The table lists 12 point defects in crystals that contain oxygen with their maximum atomic spin moment and maximum gap near the Fermi level. We calculated these values with PBE, using VASP.

| crystal | crystal structure | defect | max. spin moment of an atom (μB) | max. gap near the Fermi level (eV) |
|---|---|---|---|---|
| TiMnO3 | R-3 | Mn vacancy, cell of 39 atoms | 4.33 | 0.86 |
| Ba2MnO3 | C2/c | Mn vacancy, cell of 23 atoms | 3.98 | 0.41 |
| CuScO2 | P6_3/mmc | Cu-on-Sc antisite, cell of 32 atoms | 0.71 | 1.96 |
| CuRhO2 | R-3m | Cu-on-Rh antisite, cell of 28 atoms | 0.65 | 0.69 |
| NaSbO3 | Fd-3m | Sb vacancy, cell of 39 atoms | 0.60 | 0.73 |
| Mg2Zn3O5 | R-3m | 16.7% Cu | 0.55 | 0.30 |
| CeO2 | I4/mmm | N-doped, +1.6% biaxial strain in the (001) plane, cell of 24 atoms | 0.47 | 0.94 |
| ZrHfO4 | C2/m | 16.7% Sb | 0.25 | 2.33 |
| PbTiO3 | P4mm | 25% Sb | 0.24 | 2.06 |
| MgO | Pm-3n | Sb-doped, cell of 24 atoms | 0.21 | 1.75 |
| LuScSi2O7 | C2 | Ca-doped, cell of 44 atoms | 0.12 | 4.57 |
| MgZnH4O4 | – | Li-doped, sheet, cell of 40 atoms | 0.08 | 2.57 |

Among these crystals, the maximum atomic spin moment is largest for the Mn vacancy in TiMnO3 (4.33 μB). It is smallest for Li-doped MgZnH4O4 (0.08 μB). In most cases, the crystals with a larger maximum gap near the Fermi level have a smaller maximum atomic spin moment. The Mn vacancy in TiMnO3 and Mg2Zn3O5 with 16.7% Cu form an exception. The Mn vacancy in TiMnO3 leads in maximum gap near the Fermi level, with 0.86 eV against 0.30 eV. Its maximum atomic spin moment is larger nonetheless, with 4.33 μB against 0.55 μB.